## Computed Poisson's ratio, transverse speed of sound and minimum optical phonon frequency across crystals that contain niobium

Here are 14 crystals that contain niobium with their Poisson's ratio, transverse speed of sound and minimum optical phonon frequency, all calculated with SevenNet-l3i5 in SevenNet.

<table>
<tr><th>crystal</th><th>Poisson's ratio</th><th>transverse speed of sound (km/s)</th><th>min. optical phonon at Γ (cm⁻¹)</th></tr>
<tr><td>NbAlO4 (P2/c)</td><td>0.345</td><td>3.7</td><td>134</td></tr>
<tr><td>Hf2Ta3NbN6 (P-6m2)</td><td>0.296</td><td>3.2</td><td>56</td></tr>
<tr><td>Sc2NbCoO6 (C2/m)</td><td>0.315</td><td>2.9</td><td>25</td></tr>
<tr><td>TiNbN2 (Pmm2)</td><td>0.246</td><td>4.7</td><td>167</td></tr>
<tr><td>TiNbPb2O6 (R3m)</td><td>0.302</td><td>2.6</td><td>−31</td></tr>
<tr><td>TaNbC2 (Pmmn)</td><td>0.279</td><td>3.9</td><td>67</td></tr>
<tr><td>Ba3Nb2PbO9 (P-3m1)</td><td>0.330</td><td>2.4</td><td>−96</td></tr>
<tr><td>Hf2TiNbO8 (Cm)</td><td>0.390</td><td>2.5</td><td>64</td></tr>
<tr><td>Ti2NbCo8W (Pmm2)</td><td>0.347</td><td>2.7</td><td>11</td></tr>
<tr><td>ZrNb2Pb3O9 (Pm)</td><td>0.313</td><td>2.5</td><td>12</td></tr>
<tr><td>TaNbP2 (Cm)</td><td>0.292</td><td>3.4</td><td>111</td></tr>
<tr><td>TiTaNbC3 (Imm2)</td><td>0.251</td><td>4.5</td><td>113</td></tr>
<tr><td>Cs2TaNbO6 (Pmm2)</td><td>0.298</td><td>2.3</td><td>50</td></tr>
<tr><td>Na2TaNbO6 (Pm)</td><td>0.395</td><td>2.5</td><td>41</td></tr>
</table>

- Of all the crystals here, TiNbN2 comes out with the highest minimum optical phonon frequency (167 cm⁻¹), while Ba3Nb2PbO9 has the lowest (−96 cm⁻¹).
- I see a tendency for the transverse speed of sound to be higher in crystals whose minimum optical phonon frequency is higher.
- Compare Cs2TaNbO6 with TiNbPb2O6. The minimum optical phonon frequency is 50 cm⁻¹ for Cs2TaNbO6 and −31 cm⁻¹ for TiNbPb2O6. The transverse speed of sound is 2.3 km/s and 2.6 km/s. So Cs2TaNbO6 has the higher minimum optical phonon frequency and yet the lower transverse speed of sound.
- Another exception comes from Hf2TiNbO8 and Sc2NbCoO6. The minimum optical phonon frequency of Hf2TiNbO8 is higher, at 64 cm⁻¹ compared with 25 cm⁻¹ for Sc2NbCoO6, but Hf2TiNbO8 still shows a transverse speed of sound of 2.5 km/s, which is lower than the 2.9 km/s of Sc2NbCoO6.

The negative values in the table mark imaginary frequencies, and an imaginary frequency shows that the structure isn't stable in this form.